SevenNet calculations at the SevenNet-l3i5 level provide the Young's modulus and mean nearest-neighbour distance listed here for 15 crystals that contain tin.

```
crystal       structure  Young's modulus (GPa)  mean nearest-neighbour distance (Å)
Li2Sn2O5           Ccc2                     51                                 1.95
Ba3TiSn2O9        P-3m1                    229                                 2.22
ZrHfSn2O8            Pm                    128                                 2.06
Mg2SnS3            Immm                     71                                 2.62
ZrSnS4               Pc                     60                                 2.59
Ba2SrSn3O9         Cmmm                    217                                 2.25
Ni3Sn        Cu3Au type                    158                                 2.63
Si2SnPbC2          P3m1                     47                                 2.14
Si5Sn3            P-43m                     70                                 2.50
Al2SnO5            Pnma                    145                                 1.82
Ba3Nb2SnO9         Cmmm                    192                                 2.25
Ba3ZrSnPbO9        Amm2                    194                                 2.28
Pt3Sn        Cu3Au type                    119                                 2.87
HfSiSn2O8          Immm                    231                                 1.93
AlCu6Sn            Pmm2                     82                                 2.60
```

- The highest Young's modulus in the table belongs to HfSiSn2O8 (231 GPa), the lowest to Si2SnPbC2 (47 GPa).
- There is no clear link between mean nearest-neighbour distance and Young's modulus among these crystals.
- The 4 crystals that contain barium have a mean Young's modulus of 208 GPa, the others one of 106 GPa.

Calculations of this kind do not show whether all of these crystals can be made, and some of them exist only on paper.